# Computed band gap and mean nearest-neighbour distance for crystals that contain lanthanum

The table holds 6 crystals that contain lanthanum with their band gap and mean nearest-neighbour distance, all calculated with PBE+D3 using Quantum ESPRESSO 7.5.

| crystal | structure | band gap (eV) | mean nearest-neighbour distance (Å) |
|---|---|---|---|
| CaLa | P4/mmm | 0.0 | 3.64 |
| LaI2 | I4/mmm | 0.0 | 3.36 |
| CaLa | P4/nmm | 0.0 | 3.67 |
| La2TeS2 | I4/mmm | 1.1 | 2.98 |
| LaAl2BiO6 | I-42m | 2.6 | 2.03 |
| La2O3 | P-3m1 | 3.9 | 2.43 |

The mean nearest-neighbour distance runs from 2.03 Å for LaAl2BiO6 up to 3.67 Å for CaLa (P4/nmm). On the whole the mean nearest-neighbour distance falls as the band gap rises, with some exceptions. I note La2O3 as an exception. Against LaAl2BiO6, it has the larger band gap (3.9 eV against 2.6 eV), while its mean nearest-neighbour distance is larger (2.43 Å against 2.03 Å).